The table holds maximum shift of a host atom, gap between filled and empty levels and defect formation energy for 6 point defects in crystals that contain gallium. The values come from r2SCAN+D3(BJ) calculations run in the unnamed plane-wave code.

```
crystal      crystal structure                                                                     defect  max. shift of a host atom (Å)  gap between filled and empty levels (eV)  defect formation energy (eV)
GaIn3Te2Se2               P3m1                                          Ga interstitial, cell of 33 atoms                           0.18                                      0.00                         1.471
Ga3InS4                   P3m1                                           O interstitial, cell of 33 atoms                           0.48                                      1.88                        -2.487
Ga3AsN2                 Cmc2_1                                 Ga vacancy (3-fold site), cell of 35 atoms                           0.71                                      0.32                         5.141
AlGa2Te3                  C2/m                                           O interstitial, cell of 37 atoms                           0.49                                      1.62                        -3.540
GaIn3N4                    R3m                                          Li interstitial, cell of 33 atoms                           0.11                                      0.00                        -0.166
GaN                   wurtzite  Li interstitial, +2% biaxial strain in the (0001) plane, cell of 37 atoms                           0.11                                      0.00                         2.132
```

The 3 crystals that contain nitrogen have a mean gap between filled and empty levels of 0.11 eV, the others one of 1.17 eV. Where the maximum shift of a host atom is larger, the gap between filled and empty levels is mostly larger too. The Ga vacancy in Ga3AsN2 and the O interstitial in Ga3InS4 do not fit. The maximum shift of a host atom is larger for the Ga vacancy in Ga3AsN2 (0.71 Å against 0.48 Å), while the gap between filled and empty levels of the Ga vacancy in Ga3AsN2 is smaller (0.32 eV against 1.88 eV).

The defects are neutral, and their energies refer to atoms exchanged with the pure elements.